The outward shift of the neighbours and density of states near the Fermi level of 16 point defects in crystals that contain beryllium are listed in the table below. All values were calculated with PBEsol in VASP.

| crystal | crystal structure | defect | mean outward shift of neighbours (Å) | DOS within 0.4 eV of the Fermi level (states/eV per atom) |
|---|---|---|---|---|
| HfTi3Be4Si4 | P2/m | Si vacancy (site 2 of 2), cell of 23 atoms | −0.19 | 0.438 |
| TaVBe2B2 | P-6m2 | B vacancy, cell of 23 atoms | −0.08 | 0.319 |
| BeGeAs2 | P3m1 | Be vacancy, cell of 35 atoms | −0.08 | 0.138 |
| BeFeNiSi | F-43m | Fe vacancy, cell of 31 atoms | −0.06 | 0.417 |
| MnBe2 | P6_3/mmc | Be vacancy (site 1 of 2), cell of 35 atoms | −0.06 | 0.631 |
| BeAuSb | Cmc2_1 | Be-on-Au antisite, cell of 24 atoms | −0.06 | 0.211 |
| YTaBe2Si2 | P-3m1 | Ta vacancy, cell of 23 atoms | −0.05 | 0.320 |
| Be2AlGaIr4 | R-3m | Ir vacancy (next to 1 Al, 4 Be and 3 Ga), cell of 31 atoms | −0.04 | 0.359 |
| Be4NiSi | F-43m | Ni vacancy, cell of 23 atoms | 0.00 | 0.228 |
| BeNi | P4/mmm | Be-on-Ni antisite, −0.8% biaxial strain in the (001) plane, cell of 32 atoms | 0.01 | 0.399 |
| TiBe12 | I4/mmm | Be vacancy (12-fold site), cell of 25 atoms | 0.01 | 0.221 |
| Be2Si2As3P | Pm | Be-on-As antisite (site 1 of 3), cell of 32 atoms | 0.02 | 0.137 |
| TiVBe4 | F-43m | Be vacancy, cell of 23 atoms | 0.03 | 0.671 |
| BeCo2Si | Heusler | Co-on-Be antisite, cell of 32 atoms | 0.04 | 0.602 |
| LiBeCuIr | F-43m | Li-on-Be antisite, cell of 32 atoms | 0.05 | 0.287 |
| HfBe2 | P6/mmm | Be vacancy, cell of 35 atoms | 0.10 | 0.555 |

The density of states near the Fermi level is highest for the Be vacancy in TiVBe4 (0.671 states/eV per atom) and lowest for the Be-on-As antisite in Be2Si2As3P (0.137 states/eV per atom). The outward shift of the neighbours and the density of states near the Fermi level do not appear to be related in any systematic way here.